Below are the band gap and ionisation energy of 12 films that contain nitrogen. None of these values is measured: each was calculated with HSE06@PBE, using GPAW. Each crystal structure was first relaxed with PBE, and the calculations were then performed on the relaxed structures.

```
crystal           crystal structure                   film  band gap (eV)  ionisation energy (eV)
BN(10-10)                  wurtzite                  4.4 Å           5.54                     6.6
Si2N2O(110)                  Cmc2_1                 14.2 Å           5.18                     7.7
LiSi2N3(110)                 Cmc2_1                  4.6 Å           4.50                     6.1
LiPN2(110)                    I-42d                  4.8 Å           4.29                     6.6
MgSiN2(100)                  Pna2_1                 13.3 Å           3.49                     5.7
NbNO(110)                    I4_1md                  7.0 Å           3.33                     7.1
GaAlN2(11-20)                   R3m                  9.5 Å           3.19                     6.6
AlN(10-10)                 P6_3/mmc                 14.3 Å           2.87                     5.4
Li4IN(11-20)                   R-3m                  5.8 Å           2.69                     4.5
Ca2NCl(11-20)                 P-3m1                  3.6 Å           1.76                     3.5
Ga4In2AsP4N(100)                  –  8 Å, N at the surface           1.62                     5.7
LiZnN(110)             half-Heusler                  8.7 Å           1.47                     4.8
```

- If the crystals are compared in pairs, the one with the larger band gap usually also has the higher ionisation energy.
- LiSi2N3(110) and NbNO(110) go against this tendency. The band gap is larger for LiSi2N3(110) (4.50 eV) than for NbNO(110) (3.33 eV), whereas the ionisation energy of LiSi2N3(110), 6.1 eV, is lower than that of NbNO(110), 7.1 eV.
- Comparing MgSiN2(100) with GaAlN2(11-20) gives another counter-example: the band gap of MgSiN2(100) is 3.49 eV and that of GaAlN2(11-20) is 3.19 eV, so MgSiN2(100) has the larger band gap, but its ionisation energy is lower, at 5.7 eV against 6.6 eV.
- Of the crystals in the table, Si2N2O(110) has the highest ionisation energy (7.7 eV) and Ca2NCl(11-20) the lowest ionisation energy (3.5 eV).